The table below lists the refractive index and volume per atom of 8 crystals that contain tellurium. I calculated all values with r2SCAN in the unnamed plane-wave code. A calculation of this kind cannot settle whether every crystal here can be made, and a few of them exist only on paper.

| crystal | structure | long-wavelength refractive index | volume per atom (Å³) |
|---|---|---|---|
| Li2Te | antifluorite | 2.1 | 23.0 |
| Mg4BeCdTe6 | Cm | 2.4 | 31.9 |
| Mg2AlAgTe4 | I-42m | 2.5 | 32.3 |
| Be2TeSe | P-4m2 | 2.5 | 19.9 |
| BeTe | zinc blende | 2.6 | 22.6 |
| AlAgSiTe4 | I-4 | 2.9 | 31.1 |
| Th2TeN2 | I4/mmm | 2.9 | 22.2 |
| Ga2Te5 | I4/m | 3.5 | 32.8 |

There is no obvious pattern connecting the refractive index with the volume per atom in this set.